### Calculated ionisation energy and mean nearest-neighbour distance of films with (100) faces

Using VASP 6.6.1 with PBE, I obtained the ionisation energy and mean nearest-neighbour distance of 9 films with (100) faces, listed in the table below.

```
crystal         crystal structure    film  ionisation energy (eV)  mean nearest-neighbour distance (Å)
Te5Se(100)                     C2  11.7 Å                    5.12                                 2.74
Mg5Te3Se2(100)               C2/m   4.6 Å                    5.33                                 2.72
Ga2AsP(100)                  C2/m  13.1 Å                    4.47                                 2.39
Al5As2P3(100)                Imm2   7.9 Å                    5.59                                 2.37
RuGeS(100)                 Pmn2_1   7.4 Å                    4.53                                 2.34
SrZrO3(100)                  Pnma   8.8 Å                    5.75                                 2.13
Mg2ZnO3(100)                 C2/m   6.4 Å                    5.15                                 2.12
SnO2(100)                    I4/m  10.8 Å                    7.22                                 2.06
HfTiO4(100)                  C2/m   5.1 Å                    5.99                                 1.96
```

The smallest mean nearest-neighbour distance in this set is that of HfTiO4(100) (1.96 Å), and the largest is that of Te5Se(100) (2.74 Å). Looking at the ionisation energies and mean nearest-neighbour distances together, a higher ionisation energy is mostly accompanied by a smaller mean nearest-neighbour distance. For Mg5Te3Se2(100) and RuGeS(100), the trend is reversed: Mg5Te3Se2(100) has the higher ionisation energy of the two (5.33 eV and 4.53 eV), but the mean nearest-neighbour distance of Mg5Te3Se2(100) (2.72 Å) is larger than that of RuGeS(100) (2.34 Å). The ionisation energy of Te5Se(100) (5.12 eV) is close to that of Mg2ZnO3(100) (5.15 eV), whereas the mean nearest-neighbour distance is 2.74 Å for Te5Se(100) and 2.12 Å for Mg2ZnO3(100).